The table lists the density, mean nearest-neighbour distance, effective hole mass and formation energy of 10 crystals of space group Pm that contain selenium, as calculated with r2SCAN+D3(BJ) in VASP.

```
crystal      density (g/cm³)  mean nearest-neighbour distance (Å)  hole mass (mₑ)  formation energy (eV/atom)
WMoTeSe2S              7.842                                2.498           0.990                     -0.6274
Mo4TeSe3S4             6.150                                2.459           0.926                     -0.8277
Sb4Se3S3               5.229                                2.570           0.885                     -0.3268
WMoSe3S                7.643                                2.465           0.847                     -0.7663
MoSeS                  5.974                                2.441           0.818                     -0.8981
Sb5As3Se12             5.544                                2.551           0.759                     -0.2077
WMo3Se2S6              6.133                                2.419           0.757                     -0.9553
Sb4Te2SeS3             5.387                                2.620           0.625                     -0.2477
Ga8Se7S                4.922                                2.425           0.334                     -0.6941
In8Te3Se3S2            5.337                                2.664           0.229                     -0.5797
```

The highest density in the table is found for WMoTeSe2S (7.842 g/cm³), the lowest for Ga8Se7S (4.922 g/cm³). Where the density is higher, the effective hole mass is mostly larger too.

One exception is given by WMo3Se2S6, whose density (6.133 g/cm³) is higher than that of Sb4Se3S3 (5.229 g/cm³) while its effective hole mass (0.757 mₑ) is smaller than that of Sb4Se3S3 (0.885 mₑ). Although Sb4Te2SeS3 and In8Te3Se3S2 have almost equal densities (5.387 g/cm³ and 5.337 g/cm³), their effective hole masses are clearly different, at 0.625 mₑ and 0.229 mₑ.